Calculated elastic constant C11 and band gap of crystals of space group P-3m1

For 6 crystals of space group P-3m1, the table lists elastic constant C11 and band gap as calculated at the LDA level in GPAW. Band gaps calculated with LDA are usually smaller than measured ones.

| crystal | C11 (GPa) | band gap (eV) |
|---|---|---|
| CaHg2Sb2 | 76.8 | 0.000 |
| BaMg2As2 | 98.6 | 0.954 |
| Cd2SnS3 | 129.5 | 0.000 |
| Be2CuAs2 | 151.2 | 0.000 |
| Y2InN3 | 350.1 | 1.236 |
| TaNbC2 | 534.9 | 0.000 |

For these crystals, elastic constant C11 and band gap appear unrelated. I find the largest value of elastic constant C11 for TaNbC2, 534.9 GPa, and the smallest for CaHg2Sb2, 76.8 GPa.